We calculated the density, mean nearest-neighbour distance and formation energy of 11 crystals that contain phosphorus with r2SCAN, using VASP 6.6.1, and collect the results here.

| crystal | structure | density (g/cm³) | mean nearest-neighbour distance (Å) | formation energy (eV/atom) |
|---|---|---|---|---|
| Cs2HfPCl | P-6m2 | 4.24 | 3.070 | -0.8979 |
| BaPbPBr | Pmm2 | 4.23 | 2.915 | -0.9749 |
| Ca3P2 | P-3m1 | 2.27 | 2.877 | -1.3059 |
| ScInP2 | P4/mmm | 4.59 | 2.694 | -0.8069 |
| In4BiP3 | P-43m | 5.53 | 2.626 | -0.2237 |
| In7As3P4 | R3m | 5.08 | 2.579 | -0.3735 |
| NbP | WC type | 6.43 | 2.543 | -1.0958 |
| Al4InSb2P3 | Cm | 3.74 | 2.445 | -0.4390 |
| AgPSe2 | C2/m | 5.22 | 2.382 | -0.0516 |
| TiPtP2Cl2 | P2/m | 5.24 | 2.303 | -0.4756 |
| InB5P6 | Cm | 3.58 | 2.005 | -0.1568 |

Of all the crystals listed, NbP has the highest density (6.43 g/cm³) and Ca3P2 the lowest (2.27 g/cm³). Sorting the crystals by density does not put them in any recognizable order of mean nearest-neighbour distance.